Table of band gaps for crystals of three elements

For this table I ran GPAW 26.7.0 with HSE06@PBE on 11 crystals of three elements and took their band gaps from the output. All structures had been relaxed with PBEsol first, and I used them as they were. The mean atomic mass I list is simply worked out from the formula of each crystal.

| crystal | band gap (eV) | mean atomic mass (u) |
|---|---|---|
| Pt4TeS3 (I-42m) | 1.188 | 125.5 |
| YAlSe3 (Imma) | 1.391 | 70.6 |
| SiGeO4 (Pmmm) | 4.935 | 27.5 |
| HfSi5N8 (I-4) | 4.792 | 30.8 |
| GaAgTe2 (I-42d) | 1.101 | 108.2 |
| ZrHfO4 (Pban) | 6.261 | 55.6 |
| Ga5As3P2 (Cm) | 1.809 | 63.5 |
| Rb2PdCl4 (P4/mmm) | 3.291 | 59.9 |
| Sr2ClF3 (R3m) | 7.419 | 44.6 |
| ZrGeO4 (P-4m2) | 2.504 | 38.0 |
| Ge3SnO8 (P2) | 3.372 | 38.7 |

I get the largest band gap for Sr2ClF3 (7.419 eV) and the smallest band gap for GaAgTe2 (1.101 eV). There is a loose tendency for crystals with a higher mean atomic mass to have a smaller band gap. ZrHfO4 and ZrGeO4 don't fit the trend. Although ZrHfO4 has the higher mean atomic mass (55.6 u versus 38.0 u), its band gap is larger: 6.261 eV against 2.504 eV.